### The electron affinity, minimum direct gap and ionisation energy of films with (001) faces

For 13 films with (001) faces, the table gives the electron affinity, minimum direct gap and ionisation energy as calculated with PBE0@PBE. The calculations were run in GPAW. The calculations start from structures that were relaxed earlier with r2SCAN.

| crystal | crystal structure | film | electron affinity (eV) | minimum direct gap (eV) | ionisation energy (eV) |
|---|---|---|---|---|---|
| Li4HN(001) | I4_1/a | 12.3 Å | 1.02 | 2.77 | 3.6 |
| AgCl(001) | rock salt | 22.2 Å | 3.83 | 4.58 | 7.0 |
| HfMoN2O2(001) | C2/m | 13.0 Å | 4.99 | 3.28 | 8.1 |
| KHgS(001) | C2/m | 7.1 Å | 1.43 | 2.71 | 3.9 |
| TaNO(001) | C2/m | 6.4 Å | 3.19 | 4.01 | 7.2 |
| LiH(001) | rock salt | 4.0 Å | 1.29 | 5.50 | 5.1 |
| Hf2N2O(001) | C2/c | 9.6 Å | 1.34 | 2.63 | 3.8 |
| Ge(001) | diamond | 5.7 Å, H-capped | 2.37 | 3.51 | 5.8 |
| AgReO4(001) | I4_1/a | 8.7 Å | 4.43 | 4.60 | 8.9 |
| SiGeO4(001) | P-42_1m | 16.8 Å | 4.38 | 3.70 | 8.1 |
| SiO2(001) | P4_12_12 | 8.9 Å | 3.40 | 6.45 | 9.8 |
| MgO(001) | rock salt | 10.5 Å | 0.98 | 5.91 | 6.9 |
| SnO2(001) | P4_2/mnm | 4.8 Å | 5.22 | 3.01 | 8.0 |

Of the crystals in the table, SiO2(001) has the highest ionisation energy, at 9.8 eV, and Li4HN(001) has the lowest, at 3.6 eV. The ionisation energy mostly follows the electron affinity, so that a larger electron affinity tends to come with a higher ionisation energy.

SiO2(001) and SnO2(001) are one counterexample. The electron affinity of SnO2(001) (5.22 eV) is larger than that of SiO2(001) (3.40 eV), but the ionisation energy of SnO2(001) (8.0 eV) is lower than that of SiO2(001) (9.8 eV). Taken together, the 8 crystals in the table that contain oxygen have a mean ionisation energy of 7.6 eV. For the other crystals, the mean is 5.1 eV.